Crystals that contain titanium compared by basal-plane phonon-limited resistivity at 300 K and volume per atom

The table below lists the basal-plane phonon-limited resistivity at 300 K and volume per atom of 8 crystals that contain titanium. All values were calculated with PBEsol in the unnamed plane-wave code.

```
crystal,basal-plane phonon-limited resistivity at 300 K (μΩ cm),volume per atom (Å³)
Ti2VC3 (P-3m1),29.9,9.467
ScTiN2 (P4/nmm),30.3,10.151
TiTa3N4 (P-6m2),25.4,10.386
TiTaC2 (P4/nmm),13.1,10.480
Zr2TiC3 (P-3m1),17.4,11.796
Ti3TaAl2N2 (P3m1),18.3,13.075
TiGe2 (P6_222),17.3,15.473
TiTaAl6 (P4/mmm),15.2,15.576
```

- The highest basal-plane phonon-limited resistivity at 300 K belongs to ScTiN2 (30.3 μΩ cm), and the lowest to TiTaC2 (13.1 μΩ cm).
- Crystals with a higher basal-plane phonon-limited resistivity at 300 K mostly have a smaller volume per atom.
- Here is one case that does not fit: the basal-plane phonon-limited resistivity at 300 K is 18.3 μΩ cm for Ti3TaAl2N2 and 13.1 μΩ cm for TiTaC2, while the volume per atom is 13.075 Å³ for Ti3TaAl2N2 and 10.480 Å³ for TiTaC2, so Ti3TaAl2N2 has the larger volume per atom of the two.